Computed volume per atom and density for crystals of space group P-4m2

Using r2SCAN as implemented in the unnamed code, we computed the volume per atom and density of 15 crystals of space group P-4m2. The table below summarizes these values.

```
crystal        volume per atom (Å³)  density (g/cm³)
Ge3C                           16.9            5.639
Ti2PdPtGe2                     17.4            8.628
Ta2AgSb3                       20.8           11.089
Hf4SiGeSn2O16                  12.1            7.463
ZrTiNi2Ge2                     15.8            7.036
Al7GaAs8                       22.9            3.893
Hf2In3Au3                      19.8           13.575
Hf2AgSb3                       22.8           10.079
Be2SeS                         15.8            3.397
Al3AgP2Te2                     25.2            4.166
Ba3Ca3InBiO2                   28.1            5.254
Si3GeO8                        17.8            2.218
TaAlO4                          9.8            7.668
ZrTiO4                         10.6            5.315
ZnCdO2                         13.9            6.285
```

- No clear connection between the volume per atom and the density emerges from these values.
- Density is the mean atomic mass divided by the volume per atom. With the mass in u and the volume in Å³, multiplying the quotient by 1.6605 gives the density in g/cm³.
- The mean density is 10.372 g/cm³ among the 3 crystals that contain hafnium and 5.882 g/cm³ among the rest.